## Calculated minimum direct gaps of crystals of space group P4/mmm

The 11 crystals of space group P4/mmm in the table below are compared by their minimum direct gaps, which were computed with VASP at the r2SCAN level. These calculations start from crystal structures which had been relaxed with PBE beforehand. The mean atomic mass is included for comparison, and it is obtained from the chemical formula rather than from the calculations.

```
crystal,mean atomic mass (u),minimum direct gap (eV)
KZr2BiO6,53,3.0
LuYAl2O6,41,3.7
La2YAlO6,49,2.3
Mg2ZrSnO6,35,1.5
LuScN2,62,0.4
RbNaSn2I6,111,0.6
Ba3Hf2SnO9,69,3.2
Ba3Ti2SnO9,51,2.3
Ba3Zr2SnO9,57,3.3
Zr2CuSbO6,46,1.0
Ba2YNbO6,55,0.5
```

Of all the crystals in the table, LuYAl2O6 has the largest minimum direct gap at 3.7 eV, while LuScN2 has the smallest minimum direct gap at 0.4 eV. There is no clear link between the mean atomic mass and the minimum direct gap in the data collected here. When only one element is changed down a group, as in Ba3Ti2SnO9 2.3 eV, Ba3Zr2SnO9 3.3 eV, Ba3Hf2SnO9 3.2 eV, the minimum direct gap goes up at some steps and down at others.